Values of lattice parameter a, formation energy and density were calculated for 10 crystals of the CsCl type that contain molybdenum using PET-OMat-S in UPET 0.3.1 and are tabulated here.

```
crystal,a (Å),formation energy (eV/atom),density (g/cm³)
MoSi,3.045,-0.0969,7.30
TiMo,3.160,-0.0318,7.57
ZrMo,3.339,0.0770,8.35
FeMo,3.011,0.1724,9.23
CoMo,2.997,0.2830,9.56
AgMo,3.217,0.9657,10.17
RuMo,3.111,0.3406,10.87
HfMo,3.318,0.0245,12.48
TaMo,3.230,-0.1799,13.65
WMo,3.173,-0.0139,14.54
```

In this set, the formation energy does not follow the lattice parameter a in any clear way. Despite a similar lattice parameter a of 3.217 Å for AgMo and 3.230 Å for TaMo, the two differ in formation energy: 0.9657 eV/atom against −0.1799 eV/atom. Across the table, AgMo is at the top end of the formation energy range with 0.9657 eV/atom, and TaMo is at the bottom end with −0.1799 eV/atom.